## Notes on lattice parameter a, formation energy and density of crystals of space group P4/m that contain boron

For 12 crystals of space group P4/m that contain boron I calculated the lattice parameter a, formation energy and density with PBEsol, using VASP. The results are in the table.

```
crystal    a (Å)  formation energy (eV/atom)  density (g/cm³)
LaNdB4C4    5.37                     -0.4753              5.6
SrScB4C4    5.34                     -0.3126              3.6
MnFeW4B4    5.72                     -0.4505             14.3
CaHfB4C4    5.30                     -0.3296              5.5
SrZrB4C4    5.35                     -0.2970              4.5
SrTiB4C4    5.33                     -0.1525              3.9
CaZrB4C4    5.31                     -0.3667              3.9
MnFeMo4B4   5.72                     -0.5070              8.7
MnCr4FeB4   5.45                     -0.4850              7.0
SrHfB4C4    5.34                     -0.2531              6.0
Hf5NbB4     6.37                     -0.5413             12.3
LaScB4C4    5.34                     -0.3950              4.5
```

Hf5NbB4 has the largest lattice parameter a in the table, 6.37 Å, and CaHfB4C4 has the smallest lattice parameter a, 5.30 Å. Sorting by density roughly sorts by lattice parameter a too, since higher densities tend to come with larger lattice parameters a. One pair that does not fit is CaHfB4C4 (density 5.5 g/cm³, lattice parameter a 5.30 Å) and SrScB4C4 (density 3.6 g/cm³, lattice parameter a 5.34 Å). The density of CaHfB4C4 is higher, and still its lattice parameter a is smaller. Among the entries, 8 crystals contain carbon. Their mean lattice parameter a is 5.33 Å, while the others average 5.81 Å.

These calculations do not tell me whether all of these crystals can be made. Some of them exist only on paper.